## Defect formation energy and maximum shift of a host atom of selected point defects in crystals that contain zinc

The table below lists defect formation energy and maximum shift of a host atom for 11 point defects in crystals that contain zinc, calculated with PET-OMAD-S in UPET.

| crystal | crystal structure | defect | defect formation energy (eV) | max. shift of a host atom (Å) |
|---|---|---|---|---|
| MgZn2SeS2 | P3m1 | Se-on-Mg antisite, +1.5% biaxial strain in the (0001) plane, cell of 24 atoms | 4.457 | 0.167 |
| Zn2BiSbO6 | R-3 | Zn-on-Sb antisite, cell of 40 atoms | 4.050 | 0.210 |
| Zn3CdHg3Te7 | R3m | Hg-on-Zn antisite (site 1 of 3), cell of 42 atoms | 0.455 | 0.156 |
| ZnCd3Te4 | P-43m | Li interstitial, cell of 33 atoms | -0.743 | 0.060 |
| CaZn2Si2 | Imm2 | Si interstitial, cell of 26 atoms | 2.254 | 1.100 |
| ZnCd3Se4 | P-43m | Zn interstitial, cell of 33 atoms | 1.799 | 0.154 |
| ZnGeAs2 | R3m | As-on-Ge antisite, cell of 28 atoms | 0.762 | 0.086 |
| ZnGeP2 | P-4m2 | Li interstitial, cell of 33 atoms | -0.561 | 0.073 |
| ZnPd6Pb | P4/mmm | Pd vacancy (site 2 of 2), cell of 31 atoms | 1.049 | 0.101 |
| HgZnTe2 | P3m1 | Hg vacancy, cell of 35 atoms | 1.197 | 0.433 |
| Zn5Cd | P-6m2 | Zn vacancy (site 2 of 3), cell of 23 atoms | 0.321 | 0.162 |

The maximum shift of a host atom of the Si interstitial in CaZn2Si2 is the largest in the set (1.100 Å), and that of the Li interstitial in ZnCd3Te4 is the smallest (0.060 Å). Sorting by defect formation energy roughly sorts by maximum shift of a host atom as well, with a higher defect formation energy usually meaning a larger maximum shift of a host atom. The Pd vacancy in ZnPd6Pb goes against this: its defect formation energy is higher than that of the Zn vacancy in Zn5Cd (1.049 eV against 0.321 eV), yet its maximum shift of a host atom is smaller (0.101 Å against 0.162 Å). The defects are neutral, and their energies are for atoms exchanged with the pure elements.